Summary of density of states near the Fermi level, mean nearest-neighbour distance and density for crystals of space group R3m

The table below lists the density of states near the Fermi level, mean nearest-neighbour distance and density of 11 crystals of space group R3m, as calculated with optB88-vdW in CP2K 2026.2. The mean atomic mass is not a calculated result. It follows directly from the chemical formula.

| crystal | DOS within 0.2 eV of the Fermi level (states/eV per atom) | mean nearest-neighbour distance (Å) | mean atomic mass (u) | density (g/cm³) |
|---|---|---|---|---|
| In3Pt2Sn | 0.4 | 2.819 | 142.2 | 10.122 |
| ZrPbSe3 | 0.2 | 2.767 | 107.1 | 6.183 |
| PdPtTeS | 0.6 | 2.523 | 115.3 | 9.106 |
| InBSb2 | 0.2 | 2.473 | 92.3 | 5.564 |
| ZnSiPbS4 | 0.3 | 2.452 | 61.3 | 4.313 |
| In2PN | 0.1 | 2.307 | 68.7 | 5.364 |
| Hf2Ti2C3N | 0.2 | 2.208 | 62.8 | 9.368 |
| TaNbCN | 0.3 | 2.189 | 75.0 | 11.231 |
| HfVCN | 0.5 | 2.161 | 63.9 | 10.091 |
| NbWC | 0.6 | 2.146 | 96.3 | 12.004 |
| RuWC | 0.7 | 2.131 | 99.0 | 13.866 |

- As a rule, though not without exceptions, the crystals with the higher density of states near the Fermi level are also those with the higher density.
- This does not hold for PdPtTeS and TaNbCN. The density of states near the Fermi level is 0.6 states/eV per atom for PdPtTeS and 0.3 states/eV per atom for TaNbCN, whereas the density is 9.106 g/cm³ for PdPtTeS and 11.231 g/cm³ for TaNbCN, so that the density of PdPtTeS is lower.
- Another case of this kind is found in ZnSiPbS4 and ZrPbSe3. The density of states near the Fermi level of ZnSiPbS4, 0.3 states/eV per atom, is higher than that of ZrPbSe3, 0.2 states/eV per atom. Nevertheless, the density of ZnSiPbS4 (4.313 g/cm³) is lower than that of ZrPbSe3 (6.183 g/cm³).
- The density of states near the Fermi level ranges from 0.1 states/eV per atom for In2PN to 0.7 states/eV per atom for RuWC.